For 14 crystals with the Heusler structure, the mean nearest-neighbour distance and density were computed at the SevenNet-0 level in SevenNet 0.13.0 and are listed here.

| crystal | mean nearest-neighbour distance (Å) | density (g/cm³) |
|---|---|---|
| NiAg2Sn | 2.83 | 9.40 |
| MnGaNi2 | 2.51 | 8.27 |
| MnGaPt2 | 2.70 | 14.16 |
| MnCo2Sb | 2.60 | 9.02 |
| ScInCu2 | 2.78 | 7.22 |
| MgNi2Sn | 2.67 | 7.42 |
| MnGaPd2 | 2.69 | 9.38 |
| LiSc2Pt | 2.87 | 6.69 |
| Al2CoPt | 2.57 | 9.81 |
| VCo2Sn | 2.61 | 8.73 |
| MnNi2Sn | 2.62 | 8.73 |
| VNi2Sn | 2.62 | 8.64 |
| MnGaCo2 | 2.48 | 8.59 |
| Mn2AlW | 2.56 | 10.34 |

- Of the crystals in the table, LiSc2Pt had the largest mean nearest-neighbour distance (2.87 Å) and MnGaCo2 the smallest mean nearest-neighbour distance (2.48 Å).
- The density did not follow the mean nearest-neighbour distance in any clear way here.
- With almost equal mean nearest-neighbour distances (2.70 Å and 2.69 Å), MnGaPt2 and MnGaPd2 still came out with clearly different densities, 14.16 g/cm³ and 9.38 g/cm³.